The table gives calculated band gaps for 11 crystals of two elements. The calculations were done in the unnamed code at the r2SCAN+D4 level. Only the mean atomic mass is not a calculated result here. It follows from the formula alone.

```
crystal	structure	mean atomic mass (u)	band gap (eV)
NaH	CsCl type	12	1.59
SiC	zinc blende	20	1.71
SiS2	I-42d	31	3.42
LaF3	P6_3/mmc	49	6.79
MgSe	P6_3mc	52	3.40
Ag2O3	Fdd2	53	0.74
In2O3	corundum	56	1.84
Cr3Ge	Pm-3n	57	0.00
NiGe2	Cmce	68	0.00
CoSb3	skutterudite	106	0.47
Hf3Si2	P4/mbm	118	0.00
```

Crystals with a larger band gap mostly have a lower mean atomic mass. LaF3 and NaH depart from this pattern. The band gap is larger for LaF3 (6.79 eV) than for NaH (1.59 eV), yet the mean atomic mass of LaF3, at 49 u, is higher than the 12 u found for NaH.